Below are minimum direct gap, electron affinity and ionisation energy of 7 films with (11-20) faces that contain arsenic, all computed with PBEsol+D3 using GPAW. The geometries come from an earlier PBEsol relaxation.

```
crystal           crystal structure    film  minimum direct gap (eV)  electron affinity (eV)  ionisation energy (eV)
Ga3SbAsP(11-20)                P3m1   4.1 Å                     1.74                    3.58                   5.113
In2BAs3(11-20)                 P3m1   4.0 Å                     1.43                    3.72                   5.147
Ga3AsP2(11-20)                 P3m1   3.9 Å                     1.93                    3.77                   5.488
In2SbAs(11-20)                  R3m   8.9 Å                     0.81                    3.85                   4.653
Al2InAsP2(11-20)               P3m1  10.0 Å                     1.15                    4.52                   5.443
AlGaAsN(11-20)                 P3m1   5.3 Å                     0.82                    4.61                   5.102
AlGaInAs3(11-20)               P3m1   6.2 Å                     0.57                    4.85                   5.141
```

Where the minimum direct gap is larger, the electron affinity is usually smaller. This does not hold for Ga3AsP2(11-20) and Ga3SbAsP(11-20). Although Ga3AsP2(11-20) has the larger minimum direct gap (1.93 eV against 1.74 eV), its electron affinity of 3.77 eV is larger than the 3.58 eV of Ga3SbAsP(11-20). Crystals that contain aluminium (3 in all) average 4.66 eV in electron affinity, against 3.73 eV for the remaining ones.